Calculations with PET-OMat-S+D3(BJ) in UPET give the change in volume per atom and substitution energy shown here. The set holds 13 sulfur-doped crystals that contain selenium.

| crystal | crystal structure | defect | change in volume (%) | substitution energy (eV) |
|---|---|---|---|---|
| Bi2Se3 | R-3m | S-doped, cell of 35 atoms | -0.56 | -0.2 |
| Ba3SrH6Se12N2 | P-6 | S-doped, cell of 24 atoms | -0.59 | -0.4 |
| BiSbSe2Br2 | P2_1/m | S-doped, cell of 24 atoms | -0.96 | -0.2 |
| InSb3Te4Se2 | P1 | S-doped, cell of 30 atoms | -0.32 | 0.0 |
| Cd4Te3Se | P3m1 | S-doped, cell of 32 atoms | -1.98 | -0.5 |
| Ga2TeSe | P-6m2 | S-doped, cell of 32 atoms | -1.63 | -0.8 |
| SrSe | rock salt | S-doped, cell of 32 atoms | -0.63 | -0.3 |
| InSe | P6_3/mmc | S-doped, cell of 32 atoms | -0.64 | -0.2 |
| La2SeO2 | P-3m1 | S-doped, cell of 30 atoms | -0.78 | -0.5 |
| BiSbTeSe2 | Cm | S-doped, cell of 30 atoms | -0.59 | 0.0 |
| ZrHfSe4 | P-3m1 | S-doped, cell of 36 atoms | -0.40 | -0.5 |
| WSe2 | P6_3/mmc | S-doped, cell of 24 atoms | -0.70 | -0.6 |
| BiSeI | Pnma | S-doped, cell of 24 atoms | -2.05 | 1.4 |

The largest change in volume per atom belongs to S-doped InSb3Te4Se2 (-0.32 %). The smallest change in volume per atom belongs to S-doped BiSeI (-2.05 %). Compare change in volume per atom with substitution energy. No clear pattern emerges in this table.

Two points about the defects. They are neutral, and their energies assume atoms are exchanged with the pure elements.